Crystals of space group P-6m2, computed densities of states near the Fermi level

The table lists the densities of states near the Fermi level of 8 crystals of space group P-6m2, calculated with PBE+rVV10L in VASP 6.6.1. Unlike the other columns, the mean atomic mass follows directly from the formula.

| crystal | mean atomic mass (u) | DOS within 0.2 eV of the Fermi level (states/eV per atom) |
|---|---|---|
| CaAlSi | 31.72 | 0.346 |
| TaNbN2 | 75.47 | 0.192 |
| ReWS4 | 83.05 | 0.634 |
| TaNbP2 | 83.95 | 0.172 |
| TiMoTe2Se2 | 92.83 | 0.474 |
| NbMoTe2Se2 | 100.33 | 0.786 |
| MoSnTe2Se2 | 104.63 | 0.311 |
| BaSrZr2Te6 | 117.30 | 0.422 |

TaNbP2 sits at the bottom in density of states near the Fermi level with 0.172 states/eV per atom. NbMoTe2Se2 sits at the top with 0.786 states/eV per atom. No clear relation between the density of states near the Fermi level and the mean atomic mass is seen in this table.